## Crystals of space group R3 that contain oxygen: band gap, maximum lasting d-shell moment and maximum instantaneous d-shell moment

Using w2dynamics 1.1.5 on the bands of Quantum ESPRESSO 7.5 with PBEsol+DMFT, band gap, maximum lasting d-shell moment and maximum instantaneous d-shell moment were computed for 10 crystals of space group R3 that contain oxygen, and these values make up the table below. All geometries come from an earlier relaxation with r2SCAN. The DMFT results are for the paramagnetic state at 600 K. Mean atomic masses need no calculation of this kind, since they follow from the formula.

| crystal | mean atomic mass (u) | band gap (eV) | max. lasting moment of a d shell (μB) | max. instantaneous moment of a d shell (μB) |
|---|---|---|---|---|
| Hf2ZnCuO6 | 58.19 | 4.5 | 0.93 | 0.97 |
| Hf2FeNiO6 | 56.75 | 3.2 | 3.85 | 3.87 |
| VIn3O6 | 49.14 | 0.9 | 1.96 | 2.14 |
| TiZn2SnO6 | 39.33 | 3.8 | 0.03 | 1.16 |
| Li2TaNbO6 | 38.37 | 4.8 | 0.02 | 1.36 |
| TaNbH2O6 | 37.19 | 3.6 | 0.00 | 1.34 |
| ZnCuGe2O6 | 37.02 | 4.3 | 0.93 | 0.97 |
| Mn2FeNiO6 | 32.04 | 1.8 | 3.76 | 3.79 |
| Mg2TiSnO6 | 31.12 | 4.7 | 0.05 | 1.15 |
| Ti2FeNiO6 | 30.63 | 2.2 | 3.81 | 3.83 |

If only the 3 crystals that contain iron are taken, the mean maximum instantaneous d-shell moment is 3.83 μB. Without them it is 1.30 μB. Next, set band gap against maximum instantaneous d-shell moment. On the whole, the crystals with a larger band gap are those with a smaller maximum instantaneous d-shell moment. Compare Hf2FeNiO6 with VIn3O6. With 3.2 eV against 0.9 eV, Hf2FeNiO6 has the larger band gap, and still its maximum instantaneous d-shell moment is larger: 3.87 μB against 2.14 μB. Likewise, compare Li2TaNbO6 with ZnCuGe2O6. The band gap of Li2TaNbO6 is larger (4.8 eV versus 4.3 eV), and still its maximum instantaneous d-shell moment of 1.36 μB is larger than that of ZnCuGe2O6, which is 0.97 μB.